The estimated Vickers hardness, band gap and minimum optical phonon frequency shown here were obtained from PBE calculations in GPAW for 14 crystals that contain arsenic. The column with the mean atomic mass was added from the formulas and was not an output of the calculations.

| crystal | structure | mean atomic mass (u) | estimated Vickers hardness (GPa) | band gap (eV) | min. optical phonon at Γ (cm⁻¹) |
|---|---|---|---|---|---|
| In2SbAs | P-4m2 | 106.58 | 3.33 | 0.0 | 43 |
| In2AsP | R3m | 83.88 | 4.20 | 0.0 | 48 |
| In3AsP2 | P3m1 | 80.22 | 4.34 | 0.0 | 42 |
| Al2InSbAs2 | I-4m2 | 73.40 | 4.68 | 0.5 | 60 |
| Al2SbAs | P3m1 | 62.66 | 4.88 | 0.3 | 56 |
| Ga2SbAs | P-4m2 | 84.03 | 4.92 | 0.0 | 61 |
| AlGaInAs3 | Imm2 | 72.72 | 5.14 | 0.3 | 58 |
| Al2GaSbAs2 | Cm | 65.88 | 5.35 | 0.7 | 70 |
| GaAs | wurtzite | 72.32 | 5.87 | 0.1 | 55 |
| Al4As3P | P-43m | 45.46 | 6.25 | 1.4 | 100 |
| Al4As3P | Pmm2 | 45.46 | 6.26 | 1.4 | 87 |
| In2BAsP2 | Imm2 | 62.89 | 6.54 | 0.3 | 66 |
| Al3AsP2 | Imm2 | 36.30 | 6.70 | 1.5 | 111 |
| AlBSbAs | P3m1 | 58.62 | 8.04 | 0.6 | 71 |

At the top end, the estimated Vickers hardness of AlBSbAs was 8.04 GPa. At the bottom end was In2SbAs, with an estimated Vickers hardness of 3.33 GPa. When the crystals were compared, those with a higher estimated Vickers hardness mostly had a lower mean atomic mass. This did not hold for GaAs and Al2SbAs. The estimated Vickers hardness of GaAs was higher, 5.87 GPa against 4.88 GPa, yet its mean atomic mass was higher, 72.32 u against 62.66 u. The 6 crystals that contain indium had a mean estimated Vickers hardness of 4.71 GPa, while the mean for the remaining crystals was 6.03 GPa.